## Results for crystals of space group P4/nmm that contain oxygen: formation energy, mean nearest-neighbour distance and band gap

We ran r2SCAN calculations in the unnamed plane-wave code for 18 crystals of space group P4/nmm that contain oxygen. The table gives the resulting formation energy, mean nearest-neighbour distance and band gap for each of them.

```
crystal,formation energy (eV/atom),mean nearest-neighbour distance (Å),band gap (eV)
CuGeO2,-0.78,2.01,0.0
CrWPO,-0.96,2.20,0.0
ZnGeO2,-1.10,2.04,0.0
LaBiTe2O,-1.72,2.74,0.8
LaFeAsO,-1.84,2.34,0.0
LaMnBiO,-1.90,2.61,0.6
ThAgPO,-2.07,2.54,0.2
LaZnPO,-2.09,2.42,0.9
WMoO6,-2.17,1.80,0.5
LaAgSO,-2.24,2.53,1.8
LaInO,-2.28,2.64,0.0
WO3,-2.30,1.82,0.9
TaPO5,-2.79,1.61,4.4
LaNbAlPbO6,-2.82,2.08,0.0
BaSrHfSnO6,-3.05,2.22,3.2
ThSeO,-3.23,2.65,1.2
KLaTiO4,-3.27,2.12,2.9
BaSrZrHfO6,-3.60,2.25,3.9
```

Although TaPO5 and LaNbAlPbO6 are close in formation energy, at -2.79 eV/atom and -2.82 eV/atom, their band gap is quite different (4.4 eV and 0.0 eV). Crystals with a higher formation energy mostly have a smaller band gap. An exception: LaBiTe2O has a formation energy of -1.72 eV/atom and LaInO one of -2.28 eV/atom, so the formation energy of LaBiTe2O is higher. Even so, the band gap of LaBiTe2O (0.8 eV) is larger than that of LaInO (0.0 eV). A further case that runs against the tendency: LaZnPO has a higher formation energy than LaNbAlPbO6 (-2.09 eV/atom and -2.82 eV/atom), and still its band gap is larger, at 0.9 eV compared with 0.0 eV for LaNbAlPbO6.